**Table of density, formation energy, lattice parameter a and density of states near the Fermi level for crystals of space group P2/m that contain boron**

Here you'll find 10 crystals of space group P2/m that contain boron. For each, the density, formation energy, lattice parameter a and density of states near the Fermi level were calculated with PBEsol in VASP.

```
crystal   density (g/cm³)  formation energy (eV/atom)  a (Å)  DOS within 0.2 eV of the Fermi level (states/eV per atom)
MnFeB8               4.63                      -0.282   4.52                                                        0.2
CrFeB8               4.51                      -0.294   4.57                                                        0.2
CrCoB8               4.59                      -0.234   4.60                                                        0.3
MnCrB8               4.48                      -0.344   4.63                                                        0.2
VFeB8                4.38                      -0.313   4.64                                                        0.3
CrNiB8               4.53                      -0.165   4.69                                                        0.3
CrRuB8               5.19                      -0.195   4.73                                                        0.3
MnMoB8               5.07                      -0.249   4.78                                                        0.2
MnWB8                6.88                      -0.220   4.79                                                        0.2
TiTa2VB4             9.39                      -0.541   5.44                                                        0.3
```

The lattice parameter a ranges from 4.52 Å for MnFeB8 up to 5.44 Å for TiTa2VB4. The lattice parameter a and the density mostly move together, so a larger lattice parameter a usually means a higher density. Not every pair fits. The lattice parameter a of VFeB8 is larger than that of MnFeB8 (4.64 Å against 4.52 Å), and still the density of VFeB8 is lower (4.38 g/cm³ against 4.63 g/cm³). The series MnCrB8 4.63 Å, MnMoB8 4.78 Å, MnWB8 4.79 Å swaps one element for the next one down its group, and each time the lattice parameter a goes up.